Computed maximum zone-centre phonon frequency without LO shift, volume per atom, shear modulus and Poisson's ratio of crystals of space group Pnma that contain oxygen

Here 8 crystals of space group Pnma that contain oxygen are listed with maximum zone-centre phonon frequency without LO shift, volume per atom, shear modulus and Poisson's ratio. These values were calculated in SevenNet with SevenNet-0.

| crystal | max. phonon at Γ, no LO shift (cm⁻¹) | volume per atom (Å³) | shear modulus (GPa) | Poisson's ratio |
|---|---|---|---|---|
| LiZnPO4 | 1075 | 10.5 | 34.31 | 0.34 |
| ZnSiO3 | 837 | 8.6 | 119.87 | 0.27 |
| Ga2SiO5 | 1087 | 11.7 | 60.15 | 0.30 |
| LiHgPO4 | 1020 | 12.6 | 13.35 | 0.40 |
| LiScO2 | 653 | 12.0 | 40.31 | 0.30 |
| MgGeO3 | 722 | 9.6 | 100.51 | 0.27 |
| In2SiO5 | 1034 | 13.9 | 42.23 | 0.34 |
| NaFeAsO4 | 787 | 13.0 | 25.75 | 0.33 |

The shear modulus ranges from 13.35 GPa for LiHgPO4 to 119.87 GPa for ZnSiO3. Crystals with a higher shear modulus mostly have a lower Poisson's ratio. The rule has exceptions. The tendency fails for In2SiO5 and NaFeAsO4. The shear modulus is 42.23 GPa for In2SiO5 and 25.75 GPa for NaFeAsO4. The Poisson's ratio is 0.34 for In2SiO5 and 0.33 for NaFeAsO4, so that of In2SiO5 is higher.